## Energy above the bulk and mean nearest-neighbour distance of sheets that contain cadmium

This table gathers calculated energy above the bulk and mean nearest-neighbour distance for 10 sheets that contain cadmium. The calculations were done in MACE with MACE-MPA-0+D3(BJ).

\begin{tabular}{lrrr}
\hline
crystal & form & energy above the bulk (J/m²) & mean nearest-neighbour distance (Å) \\
\hline
CdBiClO2 & 2 layers & 0.93 & 2.248 \\
CdPbTe2 & 2 layers & 0.36 & 2.900 \\
Cd2AsPSe6 & 4 layers & 0.35 & 2.384 \\
CdI2 & 3 layers & 0.23 & 3.004 \\
CdBr2 & 5 layers & 0.22 & 2.799 \\
MgCdCl4 & 2 layers & 0.22 & 2.544 \\
ZnCdCl4 & single layer & 0.21 & 2.527 \\
CdPbI4 & single layer & 0.20 & 3.075 \\
HfCdCl6 & 2 layers & 0.19 & 2.488 \\
Cd3HgBr3Cl5 & 2 layers & 0.19 & 2.707 \\
\hline
\end{tabular}

The energy above the bulk does not follow the mean nearest-neighbour distance in any obvious direction for this set.